# Density and volume per atom of crystals that contain hafnium

We now look at 7 crystals that contain hafnium. Their density and volume per atom, as given below, come from PBE calculations carried out in the unnamed code. Unlike the other columns, the mean atomic mass needs no calculation of the crystal. The formula fixes it.

```json
[
  {"crystal": "Hf3Pb2", "structure": "Pm-3m", "density (g/cm³)": 10.26, "volume per atom (Å³)": 30.73, "mean atomic mass (u)": 189.97},
  {"crystal": "Hf2C", "structure": "P6/mmm", "density (g/cm³)": 10.43, "volume per atom (Å³)": 19.59, "mean atomic mass (u)": 123.00},
  {"crystal": "Hf3S5", "structure": "Cmcm", "density (g/cm³)": 6.46, "volume per atom (Å³)": 22.37, "mean atomic mass (u)": 86.97},
  {"crystal": "Hf4N", "structure": "I4/mmm", "density (g/cm³)": 13.02, "volume per atom (Å³)": 18.57, "mean atomic mass (u)": 145.59},
  {"crystal": "Hf6Al2O15", "structure": "P2", "density (g/cm³)": 8.54, "volume per atom (Å³)": 11.54, "mean atomic mass (u)": 59.34},
  {"crystal": "YHf2", "structure": "I4/mmm", "density (g/cm³)": 9.64, "volume per atom (Å³)": 25.59, "mean atomic mass (u)": 148.63},
  {"crystal": "HfO2", "structure": "Pm", "density (g/cm³)": 10.22, "volume per atom (Å³)": 11.40, "mean atomic mass (u)": 70.16}
]
```

There is a general tendency for the volume per atom to be larger in crystals whose mean atomic mass is higher. Not every pair follows this. Although Hf4N has a higher mean atomic mass than Hf3S5 (145.59 u against 86.97 u), its volume per atom is smaller (18.57 Å³ against 22.37 Å³). The largest volume per atom in the table belongs to Hf3Pb2 (30.73 Å³). The smallest volume per atom belongs to HfO2 (11.40 Å³).